This table covers 13 point defects in crystals that contain aluminium. For each, it gives the gap between filled and empty levels and defect formation energy, calculated with PBE in Quantum ESPRESSO 7.5.

| crystal | crystal structure | defect | gap between filled and empty levels (eV) | defect formation energy (eV) |
|---|---|---|---|---|
| Al2Ga3As3P2 | R3m | H interstitial, cell of 31 atoms | 0.000 | 1.8 |
| AlGaInN3 | P3m1 | N vacancy (next to 3 Al and 1 In), cell of 35 atoms | 0.000 | 4.0 |
| Sc3AlN4 | Pm-3m | Li interstitial, cell of 33 atoms | 0.000 | 2.4 |
| Al2GaN3 | R3 | Al vacancy (site 1 of 2), cell of 47 atoms | 0.672 | 8.9 |
| Al3GaSb2P2 | P-4m2 | Al-on-Ga antisite, cell of 32 atoms | 0.857 | 0.0 |
| Al2AsP | R3m | P-on-As antisite, cell of 64 atoms | 1.425 | −0.3 |
| Al2GaP3 | Cm | Ga-on-Al antisite (site 3 of 4), cell of 24 atoms | 1.597 | 0.4 |
| Al2GaInO6 | Cm | O vacancy (next to 2 Al and 1 Ga), cell of 29 atoms | 2.045 | 4.6 |
| AlGa3Sb2As2 | Pmm2 | As vacancy (next to 2 Al and 2 Ga), cell of 31 atoms | 0.000 | 3.0 |
| Al5GaN6 | Cm | Ga-on-Al antisite (site 3 of 5), cell of 36 atoms | 3.447 | 1.9 |
| Sc2AlBiO6 | R3 | Bi vacancy, cell of 39 atoms | 0.183 | 3.5 |
| AlInAs2 | P-4m2 | Li interstitial, cell of 33 atoms | 0.000 | 0.2 |
| Al3InN4 | Pm-3m | Al vacancy, cell of 31 atoms | 0.000 | 4.9 |

Gap between filled and empty levels and defect formation energy vary without a clear pattern across the table. All defects are neutral. Their energies refer to atoms exchanged with the pure elements.